Calculations with SevenNet-0, run in SevenNet 0.13.0, provide the mean nearest-neighbour distance and surface energy of the 13 films with (11-20) faces that contain nitrogen in the table below.

\begin{tabular}{lrrrr}
\hline
crystal & crystal structure & film & mean nearest-neighbour distance (Å) & surface energy (J/m²) \\
\hline
TiTaCN(11-20) & R3m & 9.2 Å & 2.0754 & 2.42 \\
BN(11-20) & wurtzite & 10.2 Å & 1.5169 & 2.41 \\
TiWN(11-20) & P3m1 & 4.5 Å & 2.0261 & 2.41 \\
HfTiNbN3(11-20) & P3m1 & 7.7 Å & 2.0801 & 2.08 \\
YScAlN3(11-20) & P3m1 & 9.5 Å & 2.0552 & 1.54 \\
WN2(11-20) & P6\_3/mmc & 5.9 Å & 1.5363 & 1.46 \\
CrN(11-20) & WC type & 8.0 Å & 1.9226 & 1.40 \\
TaW2MoN4(11-20) & P3m1 & 7.2 Å & 2.0837 & 1.38 \\
ZnGeN2(11-20) & R3m & 9.7 Å & 1.8689 & 1.04 \\
WN(11-20) & WC type & 10.0 Å & 2.1015 & 1.03 \\
ZnSiN2(11-20) & R3m & 9.3 Å & 1.7734 & 0.90 \\
AlGaAsN(11-20) & P3m1 & 5.4 Å & 1.9893 & 0.28 \\
B2PN(11-20) & R3m & 7.2 Å & 1.6359 & 0.21 \\
\hline
\end{tabular}

Across the table, the surface energy and the mean nearest-neighbour distance vary without any evident connection.